Below are 11 crystals of space group P-6m2. For each, the table gives density and volume per atom, calculated with SevenNet-l3i5+D3(BJ) in SevenNet.

| crystal | density (g/cm³) | volume per atom (Å³) |
|---|---|---|
| InTe | 5.76 | 34.933 |
| GaInTe2 | 5.62 | 32.487 |
| Ga2TeSe | 5.17 | 27.803 |
| ZrSiO4 | 2.13 | 23.868 |
| Ga2SeS | 4.55 | 22.853 |
| MoTeSe | 7.60 | 22.036 |
| MoSeS | 6.20 | 18.488 |
| ScAlN2 | 3.56 | 11.658 |
| AlGaIn2O6 | 6.14 | 11.426 |
| MgZnO2 | 4.45 | 11.340 |
| WN2 | 12.28 | 9.549 |

At the top of the range is WN2, with the highest density: 12.28 g/cm³. At the bottom is ZrSiO4, with 2.13 g/cm³. Volume per atom and density do not follow each other in any clear way in this set. To find the density, divide the mean atomic mass by the volume per atom. Taking mass in u and volume in Å³, a factor of 1.6605 converts the result to g/cm³.